We calculated formation energy and density of states near the Fermi level for 7 crystals of space group Amm2 that contain rhodium. The method was PBEsol and the program was GPAW 26.7.0. The results are collected in the table below. The mean atomic mass is not a calculated result. It follows directly from the formula of each crystal.

```
crystal,formation energy (eV/atom),DOS within 0.2 eV of the Fermi level (states/eV per atom),mean atomic mass (u)
Co7Rh,0.029,1.011,64.43
RhMo7,0.230,1.006,96.82
Al3NiPtRh,-0.864,0.440,72.94
RhRu7,-0.002,0.833,101.30
TiTaNb2Rh4,-0.552,0.473,103.28
Al5Rh,-0.287,0.405,39.64
Al3NiCuRh,-0.655,0.335,51.02
```

The highest formation energy in this set belongs to RhMo7, and the lowest formation energy belongs to Al3NiPtRh. Their values are 0.230 eV/atom and -0.864 eV/atom. The density of states near the Fermi level and the formation energy tend to move together. A crystal with a higher density of states near the Fermi level usually has a higher formation energy as well. The tendency does not hold everywhere. Take Co7Rh and RhMo7. The density of states near the Fermi level of Co7Rh is 1.011 states/eV per atom and that of RhMo7 is 1.006 states/eV per atom, so Co7Rh has the higher density of states near the Fermi level. Even so, the formation energy of Co7Rh is lower than that of RhMo7, 0.029 eV/atom compared with 0.230 eV/atom. The 3 crystals that contain aluminium have a mean formation energy of -0.602 eV/atom. For the rest, the mean is -0.074 eV/atom.